Listed here are 13 single layers together with their electron affinity and ionisation energy. The values were computed with r2SCAN in GPAW. Structural relaxation had been carried out earlier with PBEsol, not with the method of these calculations.

| crystal | electron affinity (eV) | ionisation energy (eV) |
|---|---|---|
| P | 4.20 | 5.08 |
| WSe2 | 3.47 | 5.28 |
| HfTiSe4 | 5.35 | 5.38 |
| VCrI6 | 5.38 | 5.83 |
| Sb4Se5S | 4.59 | 5.89 |
| ZrHfP2Cl2 | 4.62 | 6.07 |
| ZrSeS | 5.31 | 6.08 |
| GaSe | 3.42 | 6.12 |
| VCrCl6 | 5.81 | 6.61 |
| MnCdCl4 | 3.71 | 6.76 |
| KBiCl4 | 4.58 | 7.66 |
| TiCdCl6 | 5.77 | 8.17 |
| GaCl3 | 3.80 | 8.30 |

The highest ionisation energy in the table is that of GaCl3, at 8.30 eV, and the lowest is that of P, at 5.08 eV. No clear connection between the electron affinity and the ionisation energy is apparent in these data. Averaged over the 6 crystals that contain chlorine, the ionisation energy is 7.26 eV, against 5.67 eV for the remaining crystals. A nearly equal electron affinity (4.62 eV for ZrHfP2Cl2, 4.58 eV for KBiCl4) does not bring an equal ionisation energy here: the values are 6.07 eV and 7.66 eV.